The table below lists the ionisation energy, surface energy, minimum direct gap and mean nearest-neighbour distance of 9 films that contain germanium, all calculated with r2SCAN in VASP.

```
crystal             crystal structure    film  ionisation energy (eV)  surface energy (J/m²)  minimum direct gap (eV)  mean nearest-neighbour distance (Å)
CdCu2GeSe4(100)                 I-42m   8.6 Å                    5.65                   0.72                      0.8                                2.360
Ge2SiN4(010)                   P2_1/m   4.5 Å                    6.19                   2.61                      0.9                                1.726
GeSnTe2(010)                       Cm  12.9 Å                    4.84                   0.25                      0.9                                2.827
MgGeN2(11-20)                     R3m   8.0 Å                    5.12                   1.34                      1.0                                1.853
Ge3Sn2Te4Se(11-20)                R3m   4.3 Å                    4.95                   0.20                      1.1                                2.753
CdGeP2(110)                     I-42d   8.1 Å                    5.56                   0.72                      1.2                                2.352
SiGeO4(001)                   P-42_1m  16.8 Å                    6.63                   2.78                      1.6                                1.792
GeO2(0001)                     P3_221   5.7 Å                    8.45                   1.91                      2.7                                1.695
ZrGeO4(001)                    I4_1/a  10.5 Å                    7.83                   1.14                      4.5                                1.832
```

The surface energy ranges from 0.20 J/m² for Ge3Sn2Te4Se(11-20) up to 2.78 J/m² for SiGeO4(001). There is a general tendency in the table for a higher surface energy to go along with a smaller mean nearest-neighbour distance. Compare SiGeO4(001) and GeO2(0001): the surface energy is higher for SiGeO4(001) (2.78 J/m², against 1.91 J/m²), while the mean nearest-neighbour distance is larger (1.792 Å, against 1.695 Å). The 3 crystals that contain oxygen have a mean surface energy of 1.94 J/m², while the rest average 0.97 J/m².